## Crystals of two elements: minimum direct gaps

The minimum direct gaps given here for 10 crystals of two elements are computed values. They come from PBE calculations carried out with FLEUR. The atomic positions and cell shapes were taken from a prior PBE+D3(BJ) relaxation. Unlike the other columns, the mean atomic mass is not computed. It is fixed by the composition.

| crystal | structure | minimum direct gap (eV) | mean atomic mass (u) |
|---|---|---|---|
| PtS2 | P6_3mc | 1.0 | 86.4 |
| ZnSe | P4/nmm | 1.5 | 72.2 |
| SnS2 | CdI2 type | 1.7 | 60.9 |
| CaCl2 | R-3m | 5.6 | 37.0 |
| HgSe | P3_221 | 0.7 | 139.8 |
| MgCl2 | CdI2 type | 5.6 | 31.7 |
| HgO | Pnma | 1.5 | 108.3 |
| PtO2 | P6_3mc | 1.9 | 75.7 |
| MoSe2 | R3m | 1.5 | 84.6 |
| SnSe2 | Ibam | 1.4 | 92.2 |

The mean atomic mass generally decreases with increasing minimum direct gap. This holds for most, though not necessarily all, of the crystals. The trend does not hold for HgO and PtS2. HgO has a larger minimum direct gap than PtS2 (1.5 eV and 1.0 eV). Its mean atomic mass of 108.3 u is still higher than the 86.4 u of PtS2. Splitting the table helps here. The 4 crystals that contain selenium average 1.3 eV in minimum direct gap, and the rest average 2.9 eV.